Computed band gaps: crystals that contain oxygen

rSCAN calculations in VASP 6.6.1 give the band gaps shown below for 13 crystals that contain oxygen. These calculations use structures relaxed with PBEsol. The column of mean atomic mass needs no calculation, since the formula fixes it.

| crystal | structure | mean atomic mass (u) | band gap (eV) |
|---|---|---|---|
| HfTiPb2O6 | Amm2 | 74 | 2.6 |
| BaSrZr2O6 | Pmm2 | 50 | 3.8 |
| MoTe2O9 | Cmmm | 41 | 0.7 |
| GeSnCO | R3m | 55 | 0.6 |
| KBe2BO3F2 | R-3c | 17 | 6.8 |
| HfZn2SnO6 | R3 | 52 | 3.3 |
| HfTiS2O2 | Cmmm | 54 | 0.0 |
| La2AlBiO6 | P4/mmm | 61 | 0.0 |
| NbNO | C2/m | 41 | 2.1 |
| Fe3O4 | Fd-3m | 33 | 0.0 |
| HfTi2PbO6 | P4/mmm | 58 | 0.0 |
| AlCuO2 | P4mm | 31 | 0.0 |
| LuGaO3 | P6_3/mmc | 59 | 3.3 |

In this set, the band gap does not follow the mean atomic mass in any clear way. Although HfTi2PbO6 and LuGaO3 nearly match in mean atomic mass (58 u against 59 u), their band gaps are clearly apart, 0.0 eV against 3.3 eV.